**Titanium-doped crystals and their calculated maximum gap near the Fermi level and change in volume per atom**

Calculated values of the maximum gap near the Fermi level and change in volume per atom are reported here for 17 titanium-doped crystals. All calculations used PBE as implemented in VASP 6.6.1.

```
crystal    crystal structure                                                               defect  max. gap near the Fermi level (eV)  change in volume (%)
Sc3AlN4               I4/mmm                                           Ti-doped, cell of 32 atoms                                 0.3                -1.458
TaNbN2                  Imm2                                           Ti-doped, cell of 36 atoms                                 0.4                -0.636
InCuO2                  R-3m                                           Ti-doped, cell of 28 atoms                                 0.4                -1.397
AlFe2BiO6                 R3                                           Ti-doped, cell of 40 atoms                                 0.5                 0.616
Sc3InN4               I4/mmm                                           Ti-doped, cell of 32 atoms                                 0.6                -1.189
VCu3S4                 P-43m                                           Ti-doped, cell of 32 atoms                                 1.0                 1.151
ScFeBi2O6                 R3                                           Ti-doped, cell of 40 atoms                                 1.0                 0.273
LiNbO2              P6_3/mmc   Ti-doped, +1% biaxial strain in the (0001) plane, cell of 32 atoms                                 1.3                -0.624
GaIn3O6                   R3                                           Ti-doped, cell of 40 atoms                                 1.3                 1.241
SnO2                    Cmmm  Ti-doped, −2.4% biaxial strain in the (110) plane, cell of 24 atoms                                 1.6                -0.861
K2TaNbO6               Fm-3m                                           Ti-doped, cell of 40 atoms                                 1.7                -0.397
KNbO3                    R3m                                           Ti-doped, cell of 35 atoms                                 2.3                -0.973
ZrSiO4                 I-4m2  Ti-doped, −3.6% biaxial strain in the (001) plane, cell of 30 atoms                                 2.5                -1.640
MgTa2O6             P4_2/mnm                                           Ti-doped, cell of 36 atoms                                 2.7                -0.573
Li6Hf2O7                C2/c                                           Ti-doped, cell of 30 atoms                                 3.2                -2.864
ZrO2                P4_2/nmc                                           Ti-doped, cell of 24 atoms                                 3.5                -2.413
ScAl3O6                   R3                                           Ti-doped, cell of 40 atoms                                 3.9                -0.430
```

The largest change in volume per atom in the table belongs to Ti-doped GaIn3O6 (1.241 %). The smallest belongs to Ti-doped Li6Hf2O7 (-2.864 %). Comparing maximum gap near the Fermi level with change in volume per atom across the table reveals no clear trend.